Below are the surface energy, work function and mean nearest-neighbour distance of 16 films with (11-20) faces that contain nitrogen, each obtained from a PBE calculation in Quantum ESPRESSO.

| crystal | crystal structure | film | surface energy (J/m²) | work function (eV) | mean nearest-neighbour distance (Å) |
|---|---|---|---|---|---|
| TaN(11-20) | WC type | 10.3 Å | 3.1 | 4.432 | 2.1718 |
| TiWN2(11-20) | P-3m1 | 8.6 Å | 2.5 | 3.521 | 2.0740 |
| Hf3N2(11-20) | R-3m | 8.0 Å | 2.4 | 3.272 | 2.1519 |
| ZrTiN2(11-20) | R-3m | 4.7 Å | 2.6 | 3.072 | 2.1207 |
| Ti2CN(11-20) | R-3m | 4.5 Å | 3.3 | 3.870 | 2.0880 |
| ScV2BrN2(11-20) | P-6m2 | 4.7 Å | 0.7 | 3.331 | 2.0526 |
| TiNbN2(11-20) | P-6m2 | 4.4 Å | 2.6 | 3.811 | 1.9901 |
| MoN(11-20) | WC type | 8.6 Å | 1.8 | 4.345 | 2.1225 |
| RuMoN2(11-20) | P6_3/mmc | 7.2 Å | 1.6 | 4.601 | 2.0453 |
| AlWN2(11-20) | P3m1 | 9.0 Å | 1.2 | 3.645 | 1.8902 |
| HfNbCN(11-20) | R3m | 9.6 Å | 2.8 | 3.361 | 2.1499 |
| NbMoCN(11-20) | P6_3mc | 4.4 Å | 2.9 | 3.849 | 2.0690 |
| NbN(11-20) | WC type | 11.8 Å | 2.9 | 4.085 | 2.1776 |
| VMnN2(11-20) | R-3m | 7.2 Å | 1.5 | 4.141 | 1.9560 |
| WN2(11-20) | P6_3/mmc | 8.8 Å | 3.3 | 3.891 | 1.5953 |
| Ti2PN(11-20) | R-3m | 4.8 Å | 1.6 | 4.205 | 2.1921 |

The mean nearest-neighbour distance and the surface energy show no consistent connection here. WN2(11-20) sits at the bottom in mean nearest-neighbour distance with 1.5953 Å. Ti2PN(11-20) sits at the top with 2.1921 Å.